# Table of mean nearest-neighbour distance and density for crystals of two elements

The table lists 10 crystals of two elements with their mean nearest-neighbour distance and density. All values were calculated with PBE in CP2K.

\begin{tabular}{lrr}
\hline
crystal & mean nearest-neighbour distance (Å) & density (g/cm³) \\
\hline
Ta2W (CdI2 type) & 2.8021 & 17.43 \\
RuW (P4/mmm) & 2.7565 & 15.75 \\
Pt2Ge (I4/mmm) & 2.5693 & 14.90 \\
Pb2O3 (P2\_1/c) & 2.2204 & 9.45 \\
SrPb (P4/mmm) & 3.6435 & 6.82 \\
Ge5C (I-4m2) & 2.3041 & 5.26 \\
Si3Sb4 (I-43d) & 2.6619 & 4.89 \\
MnS2 (Pnnm) & 2.2688 & 4.53 \\
MgO2 (rutile) & 2.0164 & 2.57 \\
SiO2 (Pna2\_1) & 1.6268 & 2.18 \\
\hline
\end{tabular}

Crystals with a higher density mostly have a larger mean nearest-neighbour distance as well. There are exceptions. Compare Pb2O3 and Si3Sb4: density 9.45 g/cm³ and 4.89 g/cm³, mean nearest-neighbour distance 2.2204 Å and 2.6619 Å. Here the crystal with the higher density has the smaller mean nearest-neighbour distance, against the trend. RuW and SrPb also break the trend. The density of RuW is higher, at 15.75 g/cm³ against 6.82 g/cm³. But the mean nearest-neighbour distance of RuW is smaller, at 2.7565 Å against 3.6435 Å. Of all crystals here, SrPb has the largest mean nearest-neighbour distance. Its value is 3.6435 Å. The smallest mean nearest-neighbour distance belongs to SiO2, with 1.6268 Å.